# A table of Fermi velocities for crystals that contain phosphorus

Using SCAN as implemented in VASP 6.6.1, we computed the Fermi velocities of 10 crystals that contain phosphorus, and the table shows them side by side. The atomic positions and cell shapes were taken from PBE relaxations done beforehand. One column stands apart: the mean atomic mass follows from the composition, not from the calculations.

| crystal | mean Fermi velocity (×10⁵ m/s) | mean atomic mass (u) |
|---|---|---|
| VMoP2 (Imm2) | 3.84 | 52.21 |
| HfVP2 (Imm2) | 2.28 | 72.84 |
| TaNbP2 (P3m1) | 2.21 | 83.95 |
| Nb2AsP (Imm2) | 3.52 | 72.93 |
| MgIrP2 (R3m) | 5.14 | 69.62 |
| NbVP2 (Imm2) | 2.62 | 51.45 |
| MgOsP2 (R3m) | 3.33 | 69.12 |
| SrPbP (P-6m2) | 7.45 | 108.60 |
| VCrP2 (Imm2) | 3.03 | 41.22 |
| TaVP2 (Imm2) | 2.65 | 73.46 |

No other crystal in the table reaches the Fermi velocity of SrPbP, 7.45 ×10⁵ m/s, and none falls below that of TaNbP2, 2.21 ×10⁵ m/s. Knowing the mean atomic mass of a crystal here says little about its Fermi velocity. Averaged over the 5 crystals that contain vanadium, the Fermi velocity comes to 2.88 ×10⁵ m/s. For the others it is 4.33 ×10⁵ m/s.